### Mean nearest-neighbour distance and surface energy for a set of films with (010) faces

I ran PET-MAD-S 1.6 calculations in UPET 0.3.1 for 9 films with (010) faces, and the table below gives the mean nearest-neighbour distance and surface energy that came out of them.

| crystal | crystal structure | film | mean nearest-neighbour distance (Å) | surface energy (J/m²) |
|---|---|---|---|---|
| AlSb(010) | Cm | 6.4 Å | 2.637 | 0.267 |
| Na2CdCl4(010) | Pbam | 5.9 Å | 2.602 | 0.275 |
| GaAlAs2(010) | Cm | 10.1 Å | 2.439 | 0.771 |
| Ta2O5(010) | Cmmm | 6.5 Å | 1.923 | 0.795 |
| TiSi(010) | Cmmm | 12.6 Å | 2.613 | 1.282 |
| Mg3Cu5(010) | Amm2 | 17.9 Å | 2.555 | 1.459 |
| WSiGe(010) | Pmmn | 12.1 Å | 2.582 | 1.657 |
| TiTaAl3Ag(010) | Amm2 | 4.0 Å | 2.719 | 1.875 |
| W3MoSi8(010) | Cmmm | 11.8 Å | 2.555 | 2.154 |

The mean nearest-neighbour distance and the surface energy do not seem to be connected in any obvious way here.